Exercise: electron affinity, band gap and ionisation energy for a set of films with (11-20) faces

We calculated the electron affinity, band gap and ionisation energy for 6 films with (11-20) faces with HSE03 in the unnamed plane-wave code. The results are given in the table. The structures used here had first been relaxed with a different method, PBE.

\begin{tabular}{lrrrrr}
\hline
crystal & crystal structure & film & electron affinity (eV) & band gap (eV) & ionisation energy (eV) \\
\hline
Mg3HgSeS3(11-20) & P3m1 & 10.3 Å & 3.82 & 2.55 & 6.4 \\
ZnAlInO4(11-20) & R3m & 8.2 Å & 3.96 & 2.91 & 6.9 \\
GaInAs2(11-20) & P3m1 & 10.5 Å & 3.99 & 1.30 & 5.3 \\
InBPN(11-20) & P3m1 & 5.1 Å & 4.38 & 0.91 & 5.3 \\
Ga5As2P3(11-20) & R3m & 5.9 Å & 4.71 & 0.86 & 5.6 \\
MgZn3O4(11-20) & R-3m & 6.1 Å & 4.01 & 1.74 & 5.8 \\
\hline
\end{tabular}

- The largest band gap in the table belonged to ZnAlInO4(11-20), at 2.91 eV, while Ga5As2P3(11-20) had the smallest band gap, at 0.86 eV.
- Crystals with a larger electron affinity mostly had a smaller band gap, though the tendency was not strict.
- This did not hold for ZnAlInO4(11-20) and Mg3HgSeS3(11-20). Although the electron affinity was larger for ZnAlInO4(11-20) (3.96 eV) than for Mg3HgSeS3(11-20) (3.82 eV), the band gap of ZnAlInO4(11-20) (2.91 eV) was larger than that of Mg3HgSeS3(11-20) (2.55 eV).
- Nearly equal electron affinities did not mean similar band gaps: ZnAlInO4(11-20) and GaInAs2(11-20), at 3.96 eV and 3.99 eV, had band gaps of 2.91 eV and 1.30 eV.